## Table of substitution energy, distance to the site's neighbours and change in volume per atom for germanium-doped crystals that contain carbon

This table lists substitution energy, distance to the site's neighbours and change in volume per atom for 10 germanium-doped crystals that contain carbon. All values were calculated with MACE-MPA-0 in MACE.

```
crystal     crystal structure                      defect  substitution energy (eV)  mean distance to neighbours (Å)  change in volume (%)
Nb2AlC               P6_3/mmc  Ge-doped, cell of 32 atoms                     0.227                            2.984                -0.705
Y3TlC                   Pm-3m  Ge-doped, cell of 40 atoms                    -0.316                            3.438                -0.617
Ga2Mo2C              P6_3/mmc  Ge-doped, cell of 40 atoms                    -0.009                            2.839                -0.201
Nb2AsC               P6_3/mmc  Ge-doped, cell of 32 atoms                     0.384                            2.715                -0.048
SiPbC2                  P-4m2  Ge-doped, cell of 32 atoms                     1.177                            2.011                 0.572
SiC                      Imm2  Ge-doped, cell of 30 atoms                     0.587                            2.013                 0.941
CaC2                     C2/m  Ge-doped, cell of 72 atoms                     2.496                            1.764                 1.264
ZrTa4C5                  I4/m  Ge-doped, cell of 30 atoms                     3.617                            2.462                 3.369
TiTa3Al2C2               P3m1  Ge-doped, cell of 32 atoms                     4.775                            2.409                 3.579
Sc4C3                   I-43d  Ge-doped, cell of 28 atoms                     0.767                            2.539                 4.345
```

Where the substitution energy is higher, the change in volume per atom is usually larger too. Compare Ge-doped CaC2 with Ge-doped Sc4C3. The substitution energy of Ge-doped CaC2, 2.496 eV, is higher than the 0.767 eV of Ge-doped Sc4C3. The change in volume per atom of Ge-doped CaC2, 1.264 %, is smaller than the 4.345 % of Ge-doped Sc4C3. This goes against the tendency. The substitution energy ranges from -0.316 eV for Ge-doped Y3TlC to 4.775 eV for Ge-doped TiTa3Al2C2.